The unnamed code was used with r2SCAN to calculate the Fermi velocity and volume per atom of the 13 crystals with the Heusler structure tabulated below.

```
crystal,mean Fermi velocity (×10⁵ m/s),volume per atom (Å³)
MnNi2Ge,5.06,11.989
AlNi2Mo,3.47,12.585
AlNi2W,4.26,12.598
Ni2CuSn,6.56,12.945
InFeCo2,3.61,13.110
MnAlRu2,3.46,13.143
Al2RhRu,8.91,13.175
TiAlCu2,5.39,13.369
VRuGe2,6.42,14.219
TaFeRu2,4.96,14.527
TiHgPt2,5.16,16.581
MgScAu2,7.83,18.379
SmLuIn2,1.39,27.077
```

Across these entries, volume per atom does not follow Fermi velocity in any obvious way. The largest volume per atom in the table belongs to SmLuIn2 (27.077 Å³), and the smallest to MnNi2Ge (11.989 Å³).